## Crystals that contain antimony compared by formation energy and mean nearest-neighbour distance

The values of formation energy and mean nearest-neighbour distance in this table are calculated, not measured. They come from PW91 runs in GPAW for 14 crystals that contain antimony. The column of mean atomic mass comes from the formula, not from the calculations.

| crystal | formation energy (eV/atom) | mean atomic mass (u) | mean nearest-neighbour distance (Å) |
|---|---|---|---|
| TaNbSb2 (Imm2) | −0.07 | 129.34 | 2.8005 |
| GaIn3SbAs3 (Amm2) | −0.19 | 95.09 | 2.6426 |
| In3SbAs2 (I-4m2) | −0.20 | 102.68 | 2.7140 |
| LiSbSeS (Pm) | −0.65 | 59.93 | 2.5625 |
| LiSbSe2 (P2_1/m) | −0.63 | 71.66 | 2.6572 |
| LiSbS2 (P2_1/m) | −0.68 | 48.21 | 2.5230 |
| AlGaSbP (R3m) | −0.32 | 62.36 | 2.4743 |
| AlSb (wurtzite) | −0.21 | 74.37 | 2.6860 |
| Al2SbAs (Pmn2_1) | −0.35 | 62.66 | 2.5301 |
| GaSb (zinc blende) | −0.18 | 95.74 | 2.6855 |
| Ga5InSb3P3 (Pm) | −0.23 | 76.80 | 2.4874 |
| AlSb (zinc blende) | −0.22 | 74.37 | 2.6890 |
| InSb (zinc blende) | −0.14 | 118.29 | 2.8590 |
| AlGaSbAs (R3m) | −0.30 | 73.35 | 2.5444 |

A higher mean atomic mass usually goes with a larger mean nearest-neighbour distance here. This is a tendency, not a strict rule. Compare Ga5InSb3P3 with LiSbSeS. The mean atomic mass of Ga5InSb3P3 is higher, at 76.80 u versus 59.93 u. Its mean nearest-neighbour distance, at 2.4874 Å versus 2.5625 Å, is smaller all the same. GaIn3SbAs3 and AlSb (wurtzite) form a further exception. GaIn3SbAs3 has the higher mean atomic mass, 95.09 u against 74.37 u, yet its mean nearest-neighbour distance is smaller, 2.6426 Å against 2.6860 Å. In the series AlSb (zinc blende) 2.6890 Å, GaSb 2.6855 Å, InSb 2.8590 Å, one element moves down its group of the periodic table. The mean nearest-neighbour distance does not change in one direction throughout. Of all entries, InSb shows the largest mean nearest-neighbour distance (2.8590 Å). The smallest mean nearest-neighbour distance belongs to AlGaSbP (2.4743 Å).